The table lists the minimum optical phonon frequency and bulk modulus of 9 crystals that contain oxygen. All values were calculated with SevenNet-0 in SevenNet 0.13.0.

```json
[
  {"crystal": "SnSiO4", "structure": "F-43m", "min. optical phonon at Γ (cm⁻¹)": -115.2, "bulk modulus (GPa)": 101.93},
  {"crystal": "K2NbBiO6", "structure": "P4/mmm", "min. optical phonon at Γ (cm⁻¹)": -277.6, "bulk modulus (GPa)": 108.71},
  {"crystal": "La5YO9", "structure": "R3", "min. optical phonon at Γ (cm⁻¹)": 62.4, "bulk modulus (GPa)": 111.34},
  {"crystal": "Zn4CdO5", "structure": "R3m", "min. optical phonon at Γ (cm⁻¹)": 40.8, "bulk modulus (GPa)": 119.83},
  {"crystal": "YScAlInO6", "structure": "R3", "min. optical phonon at Γ (cm⁻¹)": 118.9, "bulk modulus (GPa)": 128.63},
  {"crystal": "BaRu2PbO6", "structure": "Imm2", "min. optical phonon at Γ (cm⁻¹)": 49.1, "bulk modulus (GPa)": 132.82},
  {"crystal": "Y4ZrHfO10", "structure": "Amm2", "min. optical phonon at Γ (cm⁻¹)": 76.2, "bulk modulus (GPa)": 140.65},
  {"crystal": "Mg2TiSiO6", "structure": "R3", "min. optical phonon at Γ (cm⁻¹)": 196.5, "bulk modulus (GPa)": 168.16},
  {"crystal": "HfTaO4", "structure": "P-4m2", "min. optical phonon at Γ (cm⁻¹)": 77.2, "bulk modulus (GPa)": 177.29}
]
```

Of all crystals listed, HfTaO4 has the highest bulk modulus (177.29 GPa). SnSiO4 has the lowest bulk modulus (101.93 GPa). Sorting by bulk modulus roughly sorts the crystals by minimum optical phonon frequency as well. Where the bulk modulus is higher, the minimum optical phonon frequency is usually higher. Y4ZrHfO10 and YScAlInO6 run against this trend. Y4ZrHfO10 has the higher bulk modulus (140.65 GPa against 128.63 GPa). Yet its minimum optical phonon frequency is lower, at 76.2 cm⁻¹ against 118.9 cm⁻¹.

Imaginary phonon frequencies appear in the table as negative values. A structure with at least one of them is not stable in this form.